**Table of minimum optical phonon frequency, Young's modulus, volume per atom and elastic constant C44 for crystals that contain silver**

The values in the following table are the minimum optical phonon frequency, Young's modulus, volume per atom and elastic constant C44 of 9 crystals that contain silver. I obtained them from EAM calculations carried out in LAMMPS.

```json
[
  {"crystal": "AgW4", "structure": "I4/m", "min. optical phonon at Γ (cm⁻¹)": 122, "Young's modulus (GPa)": 312.07, "volume per atom (Å³)": 16.519, "C44 (GPa)": 133},
  {"crystal": "CuAgPt2", "structure": "P4/mmm", "min. optical phonon at Γ (cm⁻¹)": 110, "Young's modulus (GPa)": 180.58, "volume per atom (Å³)": 14.166, "C44 (GPa)": 93},
  {"crystal": "Fe2Ag3Pd3", "structure": "P4mm", "min. optical phonon at Γ (cm⁻¹)": 90, "Young's modulus (GPa)": 132.02, "volume per atom (Å³)": 14.949, "C44 (GPa)": 69},
  {"crystal": "TiAg3", "structure": "P4/mmm", "min. optical phonon at Γ (cm⁻¹)": 77, "Young's modulus (GPa)": 81.74, "volume per atom (Å³)": 17.392, "C44 (GPa)": 45},
  {"crystal": "Al2CuAg", "structure": "R3m", "min. optical phonon at Γ (cm⁻¹)": 71, "Young's modulus (GPa)": 95.65, "volume per atom (Å³)": 15.669, "C44 (GPa)": 32},
  {"crystal": "Cu7Ag2Pt3", "structure": "P-4m2", "min. optical phonon at Γ (cm⁻¹)": 61, "Young's modulus (GPa)": 109.08, "volume per atom (Å³)": 12.996, "C44 (GPa)": 66},
  {"crystal": "TiCu4Ag", "structure": "F-43m", "min. optical phonon at Γ (cm⁻¹)": 57, "Young's modulus (GPa)": 123.75, "volume per atom (Å³)": 13.861, "C44 (GPa)": 59},
  {"crystal": "Ti2Cu2Ag", "structure": "R3m", "min. optical phonon at Γ (cm⁻¹)": 54, "Young's modulus (GPa)": 87.83, "volume per atom (Å³)": 15.653, "C44 (GPa)": 32},
  {"crystal": "Al2Cu3Ag", "structure": "P3m1", "min. optical phonon at Γ (cm⁻¹)": 43, "Young's modulus (GPa)": 83.10, "volume per atom (Å³)": 14.543, "C44 (GPa)": 28}
]
```

On the whole, the Young's modulus is higher where the elastic constant C44 is higher. Compare TiAg3 and Al2CuAg. Although the elastic constant C44 of TiAg3 (45 GPa) is higher than that of Al2CuAg (32 GPa), the Young's modulus of TiAg3 (81.74 GPa) is lower than that of Al2CuAg (95.65 GPa). Of the crystals listed, AgW4 has the highest elastic constant C44, 133 GPa, and Al2Cu3Ag the lowest, 28 GPa.